The table holds calculated band gap, density of states near the Fermi level and maximum zone-centre phonon frequency without LO shift for 12 crystals that contain yttrium. All runs used PBEsol in the unnamed plane-wave code.

```
crystal	band gap (eV)	DOS within 0.2 eV of the Fermi level (states/eV per atom)	max. phonon at Γ, no LO shift (cm⁻¹)
Y2Al3SiSn (Cm)	0.00	0.30	327.8
YIr2 (cubic Laves)	0.00	0.61	225.1
YInPt2Bi (P4/nmm)	0.00	0.57	220.3
Y3ZnN (Pm-3m)	0.00	0.84	403.0
Y3Zn2Pd (P4/mmm)	0.00	0.69	175.4
Y3Zn2Cu (P4/mmm)	0.00	0.97	156.4
YAg2B2C (I4/mmm)	0.00	0.25	1447.2
YSc2BN4 (I4/mmm)	0.00	0.03	901.4
ThY (CsCl type)	0.00	1.56	131.3
YMn2GeC (Cmcm)	0.00	0.59	738.4
YCdGe (P6_3/mmc)	0.00	0.47	210.0
Y4InAgHg2 (R-3m)	0.00	1.04	144.9
```

The maximum zone-centre phonon frequency without LO shift is highest for YAg2B2C and lowest for ThY, at 1447.2 cm⁻¹ and 131.3 cm⁻¹ respectively. On the whole, a higher maximum zone-centre phonon frequency without LO shift mostly comes with a lower density of states near the Fermi level here. Y3ZnN and YCdGe do not fit the tendency. With 403.0 cm⁻¹ against 210.0 cm⁻¹, Y3ZnN has the higher maximum zone-centre phonon frequency without LO shift, while its density of states near the Fermi level of 0.84 states/eV per atom is higher than the 0.47 states/eV per atom of YCdGe. The tendency also fails for YMn2GeC and Y2Al3SiSn. I get 738.4 cm⁻¹ and 327.8 cm⁻¹ for the maximum zone-centre phonon frequency without LO shift, so YMn2GeC has the higher maximum zone-centre phonon frequency without LO shift, but I get 0.59 states/eV per atom and 0.30 states/eV per atom for the density of states near the Fermi level, so its density of states near the Fermi level is higher.